Table of net spin moment per atom and mean nearest-neighbour distance for crystals of space group C2/m

The 14 crystals of space group C2/m in this table are compared by net spin moment per atom and mean nearest-neighbour distance. The calculations used PBEsol and were run in VASP. The mean atomic mass is obtained from the formula alone and is not an outcome of the calculations.

| crystal | mean atomic mass (u) | net moment per atom (μB) | mean nearest-neighbour distance (Å) |
|---|---|---|---|
| Fe2P2O7 | 26.0 | 0.73 | 1.6257 |
| SrCaCo4As4 | 66.3 | 0.25 | 2.4643 |
| Ca2HfRuO6 | 45.6 | 0.20 | 2.0553 |
| Ti3VO8 | 26.9 | 0.08 | 1.9227 |
| FePt3 | 160.3 | 0.94 | 2.6816 |
| Co3Cu2 | 60.8 | 0.95 | 2.4323 |
| Ni6Pt | 78.2 | 0.58 | 2.4479 |
| MnFeO2 | 35.7 | 0.00 | 2.1168 |
| Co5Ir | 81.1 | 1.33 | 2.4447 |
| MnCuB8 | 20.5 | 0.05 | 1.7678 |
| Gd2AlGaO6 | 50.7 | 1.40 | 1.9980 |
| La2FeCoO6 | 48.9 | 0.40 | 2.0122 |
| Ni5Pd2 | 72.3 | 0.57 | 2.5176 |
| Mn3CoNi2Pt2 | 91.4 | 1.62 | 2.5851 |

There is a general tendency for the mean atomic mass to be higher where the net spin moment per atom is larger. The tendency does not hold for Fe2P2O7 and SrCaCo4As4. The net spin moment per atom of Fe2P2O7, 0.73 μB, is larger than that of SrCaCo4As4, 0.25 μB, but its mean atomic mass, 26.0 u, is lower than the 66.3 u of SrCaCo4As4. No crystal in the table exceeds the net spin moment per atom of Mn3CoNi2Pt2, which is 1.62 μB, and none falls below that of MnFeO2, which is 0.00 μB. Averaged over the 3 crystals that contain platinum, the net spin moment per atom is 1.05 μB, compared with 0.54 μB for the rest.